## Band gap and effective electron mass of crystals that contain oxygen

This record gives calculated band gap and effective electron mass for 6 crystals that contain oxygen. The calculations were run in SIESTA with AM05. All calculations used structures previously relaxed at the HSE06 level. The mean atomic mass listed was obtained from the formula of each crystal.

\begin{tabular}{lrrrr}
\hline
crystal & structure & mean atomic mass (u) & band gap (eV) & electron mass (mₑ) \\
\hline
Au2MoO4 & spinel & 79 & 0.576 & 1.592 \\
GaCuO2 & R-3m & 41 & 0.924 & 0.444 \\
Li2MoO4 & spinel & 25 & 4.033 & 2.241 \\
Sr4Cu4Se2SOF4 & I4mm & 55 & 0.749 & 0.297 \\
CuScO2 & R-3m & 35 & 2.317 & 0.708 \\
Sr2Cu2SeOF2 & P4mm & 54 & 0.368 & 0.256 \\
\hline
\end{tabular}

The effective electron mass ranged from 0.256 mₑ for Sr2Cu2SeOF2 to 2.241 mₑ for Li2MoO4. In most cases, the crystals with the larger band gap also showed the larger effective electron mass. GaCuO2 and Au2MoO4 went against this trend. GaCuO2 had the larger band gap of the two (0.924 eV against 0.576 eV), yet its effective electron mass was smaller: 0.444 mₑ against 1.592 mₑ.